The table lists the ionisation energy, mean nearest-neighbour distance, electron affinity and surface energy of 8 films with (11-20) faces, as calculated with PBEsol in VASP.

| crystal | crystal structure | film | ionisation energy (eV) | mean nearest-neighbour distance (Å) | electron affinity (eV) | surface energy (J/m²) |
|---|---|---|---|---|---|---|
| InAlSb2(11-20) | R3m | 6.7 Å | 4.790 | 2.707 | 4.7 | 0.540 |
| Al2CO(11-20) | R3m | 8.1 Å | 4.904 | 1.873 | 4.8 | 1.464 |
| PbS(11-20) | P6_3mc | 6.2 Å | 4.964 | 2.601 | 4.0 | 0.494 |
| Cd2Pb3Te2S3(11-20) | R3m | 4.2 Å | 4.997 | 2.659 | 3.3 | 0.192 |
| Ga5As3P2(11-20) | R3m | 3.9 Å | 5.357 | 2.344 | 3.8 | 0.595 |
| ZnHgSe2(11-20) | R3m | 6.2 Å | 5.516 | 2.457 | 4.4 | 0.279 |
| Cd2PI(11-20) | P3m1 | 4.3 Å | 5.690 | 2.538 | 3.4 | 0.212 |
| ZnCdSe2(11-20) | R3m | 8.3 Å | 5.731 | 2.455 | 4.2 | 0.319 |

A larger electron affinity is in general accompanied by a higher surface energy. An exception is formed by ZnHgSe2(11-20) and Ga5As3P2(11-20): ZnHgSe2(11-20) has the larger electron affinity (4.4 eV against 3.8 eV), yet its surface energy is lower (0.279 J/m² against 0.595 J/m²). A mean surface energy of 0.241 J/m² is found for the 3 crystals that contain cadmium. The others average 0.674 J/m².